# Computed electron mean free path at 300 K and longitudinal speed of sound for crystals that contain titanium

The 12 crystals that contain titanium in the table below were calculated with PBEsol in the unnamed plane-wave code, and for each we give the electron mean free path at 300 K and longitudinal speed of sound.

```json
[
  {"crystal": "TiNbWSi6", "structure": "P2", "electron mean free path at 300 K (nm)": 7.82, "longitudinal speed of sound (km/s)": 7.73},
  {"crystal": "Ti2TaRu3", "structure": "P4/mmm", "electron mean free path at 300 K (nm)": 8.89, "longitudinal speed of sound (km/s)": 5.87},
  {"crystal": "TiAl2Mo3C2", "structure": "P3m1", "electron mean free path at 300 K (nm)": 8.43, "longitudinal speed of sound (km/s)": 7.43},
  {"crystal": "Hf2TiC3", "structure": "P-3m1", "electron mean free path at 300 K (nm)": 20.36, "longitudinal speed of sound (km/s)": 6.84},
  {"crystal": "TiCuAg", "structure": "P3m1", "electron mean free path at 300 K (nm)": 2.87, "longitudinal speed of sound (km/s)": 4.52},
  {"crystal": "Ti3Ta3Si4", "structure": "Amm2", "electron mean free path at 300 K (nm)": 10.83, "longitudinal speed of sound (km/s)": 6.32},
  {"crystal": "TiPd7", "structure": "Fm-3m", "electron mean free path at 300 K (nm)": 6.33, "longitudinal speed of sound (km/s)": 5.17},
  {"crystal": "TiV2C", "structure": "Cmcm", "electron mean free path at 300 K (nm)": 3.62, "longitudinal speed of sound (km/s)": 8.11},
  {"crystal": "HfTiCN", "structure": "P3m1", "electron mean free path at 300 K (nm)": 4.41, "longitudinal speed of sound (km/s)": 6.90},
  {"crystal": "Ti3Nb3Si4", "structure": "Amm2", "electron mean free path at 300 K (nm)": 9.14, "longitudinal speed of sound (km/s)": 7.54},
  {"crystal": "TiNbSi4", "structure": "Amm2", "electron mean free path at 300 K (nm)": 5.34, "longitudinal speed of sound (km/s)": 7.69},
  {"crystal": "TiCu4Ir", "structure": "F-43m", "electron mean free path at 300 K (nm)": 3.32, "longitudinal speed of sound (km/s)": 5.24}
]
```

In this table, the electron mean free path at 300 K shows no clear dependence on the longitudinal speed of sound. The mean longitudinal speed of sound is 7.65 km/s among the 3 entries that contain niobium and 6.27 km/s among those that do not. The longitudinal speed of sound ranges from 4.52 km/s for TiCuAg to 8.11 km/s for TiV2C. For Hf2TiC3 and HfTiCN the longitudinal speed of sound is nearly the same, 6.84 km/s and 6.90 km/s, whereas the electron mean free path at 300 K differs clearly: 20.36 nm for Hf2TiC3 and 4.41 nm for HfTiCN.